# Computed refractive index, mean nearest-neighbour distance and effective electron mass for crystals that contain lanthanum

The following table gives calculated values of refractive index, mean nearest-neighbour distance and effective electron mass for 7 crystals that contain lanthanum. The calculations were carried out in the unnamed plane-wave code at the PBEsol level.

\begin{tabular}{lrrrr}
\hline
crystal & structure & long-wavelength refractive index & mean nearest-neighbour distance (Å) & electron mass (mₑ) \\
\hline
KLaSn2O6 & P4/mmm & 2.2 & 2.183 & 0.2 \\
LaLu3Al4O12 & Im-3m & 2.2 & 1.991 & 0.5 \\
LaGaO3 & R-3c & 2.3 & 2.059 & 0.5 \\
La4TeSO4 & Cmmm & 2.5 & 2.568 & 0.7 \\
KLaHf2O6 & Amm2 & 2.1 & 2.178 & 0.7 \\
La2Si2O7 & P2\_1/m & 1.8 & 1.761 & 0.7 \\
LaLuSe3 & Pnma & 2.9 & 2.779 & 0.9 \\
\hline
\end{tabular}

The mean nearest-neighbour distance spans a range from 1.761 Å for La2Si2O7 up to 2.779 Å for LaLuSe3. A general tendency emerges from the data, in that a higher refractive index is usually found in crystals with a larger mean nearest-neighbour distance. Not all crystals follow the trend, as KLaSn2O6 and LaGaO3 show. The mean nearest-neighbour distance is larger for KLaSn2O6 (2.183 Å versus 2.059 Å), but the refractive index of KLaSn2O6, 2.2, is lower than that of LaGaO3, 2.3. Whether every one of these crystals can be made is not something these calculations reveal, and some of them exist only on paper.